## The band gap, shear modulus, volume per atom and effective electron mass of crystals of space group P-3m1

For this comparison I took 6 crystals of space group P-3m1 and calculated their band gap, shear modulus, volume per atom and effective electron mass with LDA, using GPAW 26.7.0. Measured band gaps are usually larger than those calculated with LDA.

\begin{tabular}{lrrrr}
\hline
crystal & band gap (eV) & shear modulus (GPa) & volume per atom (Å³) & electron mass (mₑ) \\
\hline
Sc2Se3 & 0.837 & 12 & 22.86 & 0.497 \\
Mg2SnS3 & 0.846 & 42 & 19.06 & 0.365 \\
BaCa2Sb2 & 1.054 & 19 & 36.25 & 0.481 \\
Y2InN3 & 1.236 & 102 & 13.27 & 0.414 \\
Ba2SnS3 & 1.322 & 27 & 28.52 & 0.332 \\
MgH2O2 & 4.665 & 51 & 7.40 & 0.428 \\
\hline
\end{tabular}

Crystals with a higher shear modulus mostly turn out to have a smaller volume per atom. The tendency does not hold for BaCa2Sb2 compared with Sc2Se3. Although the shear modulus of BaCa2Sb2 is higher (19 GPa against 12 GPa), its volume per atom, 36.25 Å³, is larger than the 22.86 Å³ of Sc2Se3. Of all the crystals in the table, Y2InN3 has the highest shear modulus, 102 GPa. The lowest shear modulus, 12 GPa, belongs to Sc2Se3.